## Mean nearest-neighbour distance and density of crystals of space group Pmm2 that contain palladium

Calculations with EAM in LAMMPS 22 Jul 2025 were carried out for 13 crystals of space group Pmm2 that contain palladium. The table lists the resulting mean nearest-neighbour distance and density. No calculation was needed for the mean atomic mass, which followed from the formula.

| crystal | mean nearest-neighbour distance (Å) | mean atomic mass (u) | density (g/cm³) |
|---|---|---|---|
| Fe2Ni2PdPt3 | 2.569 | 115.1 | 14.9 |
| Ni2AuPd | 2.666 | 105.2 | 12.7 |
| Co2Ni6Pd3Pt | 2.544 | 82.0 | 11.1 |
| Fe3Pd5 | 2.606 | 87.5 | 10.7 |
| Au3Pd | 2.837 | 174.3 | 17.6 |
| Fe2Ni3PdPt2 | 2.554 | 98.0 | 13.2 |
| Fe2Co2Ni3Pd | 2.517 | 64.0 | 9.1 |
| Co2Ni2PdPt3 | 2.568 | 115.9 | 15.0 |
| FeCoPd | 2.554 | 73.7 | 9.6 |
| Ag7Pd | 2.834 | 107.7 | 10.6 |
| AuPd3 | 2.772 | 129.1 | 14.0 |
| FeNi4Pd2Pt | 2.512 | 87.3 | 11.7 |
| Fe2PdPt | 2.561 | 103.3 | 13.3 |

- The upper end of the mean nearest-neighbour distance range was 2.837 Å, for Au3Pd. The lower end was 2.512 Å, for FeNi4Pd2Pt.
- Crystals with a higher mean atomic mass generally had a larger mean nearest-neighbour distance as well.
- The trend did not hold for Co2Ni2PdPt3 compared with Ni2AuPd. Although Co2Ni2PdPt3 had the higher mean atomic mass (115.9 u versus 105.2 u), its mean nearest-neighbour distance (2.568 Å) was smaller than that of Ni2AuPd (2.666 Å).